**Calculated mean nearest-neighbour distance, surface energy and work function for films with (111) faces**

Using Quantum ESPRESSO with PBEsol, the mean nearest-neighbour distance, surface energy and work function of 11 films with (111) faces were calculated, and they are listed in the following table.

```
crystal	crystal structure	film	mean nearest-neighbour distance (Å)	surface energy (J/m²)	work function (eV)
La3Mg(111)	Cu3Au type	14.5 Å	3.462	0.85	3.2
Ge(111)	Pm-3m	9.2 Å	2.603	0.99	4.5
RuGe2(111)	fluorite	10.2 Å	2.504	0.84	4.5
NiSi2(111)	fluorite	15.6 Å	2.317	1.21	4.6
MnNi3(111)	Cu3Au type	4.0 Å	2.416	2.37	4.9
Ag3Pt(111)	Cu3Au type	9.3 Å	2.794	1.21	4.9
Cu3Au(111)	Cu3Au type	4.3 Å	2.561	1.40	5.1
Co(111)	fcc	6.0 Å	2.427	2.51	5.2
Rh(111)	fcc	15.3 Å	2.651	2.43	5.3
TiPt3(111)	Cu3Au type	11.3 Å	2.662	2.03	5.3
MnPt3(111)	Cu3Au type	6.7 Å	2.710	2.05	5.4
```

Among these crystals, the work function is largest for MnPt3(111) (5.4 eV) and smallest for La3Mg(111) (3.2 eV). As a tendency, the work function increases with the surface energy, so crystals with a higher surface energy mostly show a larger work function. Co(111) and MnPt3(111) break the pattern. The surface energy is 2.51 J/m² for Co(111) and 2.05 J/m² for MnPt3(111), yet the work function of Co(111), 5.2 eV, is smaller than the 5.4 eV of MnPt3(111).